For 12 crystals of space group Pmm2 that contain nitrogen, we calculated the mean nearest-neighbour distance and bulk modulus with PBEsol, using VASP. The results are collected in the table.

| crystal | mean nearest-neighbour distance (Å) | bulk modulus (GPa) |
|---|---|---|
| In6As4PN | 2.45 | 64 |
| YSc2InN4 | 2.26 | 189 |
| TaNbN2 | 2.21 | 351 |
| NbMoN2 | 2.19 | 358 |
| TaMoN2 | 2.19 | 367 |
| ZrHfTi2N4 | 2.17 | 277 |
| Al4SbPN2 | 2.14 | 110 |
| TiWN2 | 2.14 | 352 |
| TaVN2 | 2.12 | 348 |
| VMoN2 | 2.09 | 368 |
| AlIn3N4 | 2.02 | 148 |
| MgGa2GeN4 | 1.89 | 165 |

The bulk modulus does not follow the mean nearest-neighbour distance in any clear way here.